Calculated values of Young's modulus and density are given for 12 crystals that contain bismuth. The calculations used PET-MAD-S 1.6 in UPET. The mean atomic mass column follows directly from each formula and was not calculated.

| crystal | structure | mean atomic mass (u) | Young's modulus (GPa) | density (g/cm³) |
|---|---|---|---|---|
| AuPt3Sn2Bi2 | P3m1 | 180 | 78 | 13.317 |
| La2BiTe | I4_1/amd | 154 | 55 | 7.195 |
| Zr5Bi4 | P6_3/mcm | 144 | 104 | 9.966 |
| Zr3Mo3Bi2 | R32 | 122 | 185 | 10.381 |
| SrMg2Bi2 | P-3m1 | 111 | 55 | 5.677 |
| Pt2BiN3 | P2_1 | 107 | 93 | 11.370 |
| AlGa3Bi2SbP | Cm | 101 | 75 | 5.989 |
| Sr6BiSbN2 | Fm-3m | 88 | 89 | 5.227 |
| Cs2CuBiCl6 | P4/mmm | 75 | 33 | 4.176 |
| Mg3BiAs | Pmm2 | 71 | 61 | 4.370 |
| Mg6BiSbAs2 | Fmm2 | 63 | 64 | 3.897 |
| Rb2LiBiCl6 | P4/mmm | 60 | 30 | 3.264 |

The Young's modulus and the density broadly move together: crystals with a higher Young's modulus generally have a higher density. Compare Zr5Bi4 with AuPt3Sn2Bi2: the Young's modulus is 104 GPa against 78 GPa, so higher for Zr5Bi4, while the density of Zr5Bi4 is lower, 9.966 g/cm³ against 13.317 g/cm³. A further exception is Sr6BiSbN2 against La2BiTe. Sr6BiSbN2 has the higher Young's modulus (89 GPa against 55 GPa), yet its density, at 5.227 g/cm³, is lower than the 7.195 g/cm³ of La2BiTe. Not all of these crystals need be makeable, as calculations of this kind do not show that, and some exist only on paper.